The table that follows gives calculated values of Young's modulus, elastic constant C44, Poisson's ratio and elastic constant C11 for 12 crystals that contain copper. All calculations were run in MACE 0.3.16 with MACE-MPA-0.

\begin{tabular}{lrrrrr}
\hline
crystal & structure & Young's modulus (GPa) & C44 (GPa) & Poisson's ratio & C11 (GPa) \\
\hline
CaCu2SnSe4 & I-42m & 26.08 & 9 & 0.41 & 60 \\
VCuSO2 & P4/mmm & 135.40 & 19 & 0.30 & 396 \\
CuAu2Sn3 & P-6m2 & 46.20 & 20 & 0.39 & 89 \\
InCu3S3 & R-3 & 62.21 & 23 & 0.31 & 90 \\
LaSmCuO4 & I4mm & 147.07 & 36 & 0.31 & 236 \\
Hf2InCuO6 & R3 & 132.87 & 40 & 0.34 & 257 \\
V7Cu & I4/mmm & 125.97 & 43 & 0.37 & 227 \\
AlCuPt & P3m1 & 130.95 & 55 & 0.35 & 198 \\
MnCuAg2 & P4/mmm & 81.39 & 64 & 0.36 & 127 \\
MnAlCdCu & P4mm & 113.47 & 68 & 0.31 & 145 \\
Cu7Mo6 & R-3m & 214.33 & 74 & 0.36 & 361 \\
AlCu2Ru & F-43m & 153.07 & 108 & 0.36 & 208 \\
\hline
\end{tabular}

Within this set, Cu7Mo6 shows the highest Young's modulus and CaCu2SnSe4 the lowest. A higher Young's modulus generally goes along with a higher elastic constant C11 in this table. Counter to this trend, the Young's modulus of AlCu2Ru (153.07 GPa) is higher than that of Hf2InCuO6 (132.87 GPa), and yet the elastic constant C11 of AlCu2Ru (208 GPa) is lower than that of Hf2InCuO6 (257 GPa).

Whether every crystal listed here can actually be made is not something such calculations reveal, and some are known only on paper.